**A table of nitrogen-doped crystals that contain phosphorus with their gap between filled and empty levels and distance to the site's neighbours**

We calculated the gap between filled and empty levels and distance to the site's neighbours of 11 nitrogen-doped crystals that contain phosphorus with PBEsol in VASP 6.6.1, and the table collects the results.

```
crystal,crystal structure,defect,gap between filled and empty levels (eV),mean distance to neighbours (Å)
Al2AsP,P-4m2,"N-doped, cell of 32 atoms",0.930,1.99
Al4As3P,Amm2,"N-doped, cell of 32 atoms",0.794,2.01
AlGa2InP4,P-4m2,"N-doped, cell of 32 atoms",0.717,2.03
Ga3As2P,Imm2,"N-doped, cell of 30 atoms",0.435,2.03
GaAlP2,P3m1,"N-doped, cell of 36 atoms",0.918,2.04
AlGa2As2P,Pm,"N-doped, cell of 24 atoms",0.000,2.06
AlGa2SbP2,P3m1,"N-doped, cell of 24 atoms",0.000,2.07
Ga2InAsP2,P3m1,"N-doped, cell of 24 atoms",0.000,2.09
Ga3InAs2P2,R3m,"N-doped, cell of 32 atoms",0.000,2.15
GaInSbP,P3m1,"N-doped, cell of 32 atoms",0.000,2.21
In4AsP3,P-43m,"N-doped, cell of 32 atoms",0.063,2.22
```

Crystals with a larger distance to the site's neighbours mostly have a smaller gap between filled and empty levels. The tendency does not hold for N-doped In4AsP3 and N-doped AlGa2As2P. Although N-doped In4AsP3 has the larger distance to the site's neighbours, 2.22 Å compared with 2.06 Å, its gap between filled and empty levels of 0.063 eV is larger than the 0.000 eV of N-doped AlGa2As2P. The distance to the site's neighbours ranges from 1.99 Å for N-doped Al2AsP to 2.22 Å for N-doped In4AsP3. The 5 crystals that contain indium have a mean distance to the site's neighbours of 2.14 Å, the others one of 2.03 Å.